Calculations with PBEsol, carried out in VASP 6.6.1, provide the formation energy, Debye temperature and shear modulus of the 12 crystals of three elements listed in the table below.

```
crystal	structure	formation energy (eV/atom)	elastic Debye temperature (K)	shear modulus (GPa)
SnSiO4	P2_12_12	-2.1383	691	118.4
TaNbN2	Pc	-1.3410	703	260.2
ScInN2	I-42d	-0.8648	394	43.8
BaRu2As2	I4/mmm	-0.6951	290	45.4
Ti2TaRu3	P4/mmm	-0.6098	414	101.5
Mg2AuAs	Heusler	-0.4433	275	34.5
Y3Cu2Au	P-3m1	-0.4396	262	36.7
WMo2C3	P-6m2	-0.2281	742	266.8
Hg4Te3Se	P3m1	-0.1412	136	13.3
Hg3PbTe4	P-43m	-0.0932	80	4.6
FeNi6Pt	Fm-3m	-0.0607	452	103.2
NiAgIr2	P4/mmm	0.4130	334	95.2
```

The shear modulus ranges from 4.6 GPa for Hg3PbTe4 to 266.8 GPa for WMo2C3. The shear modulus and the Debye temperature tend to increase together: crystals with a higher shear modulus mostly show a higher Debye temperature. BaRu2As2 departs from this tendency: its shear modulus is higher than that of ScInN2 (45.4 GPa against 43.8 GPa), yet its Debye temperature is lower (290 K against 394 K).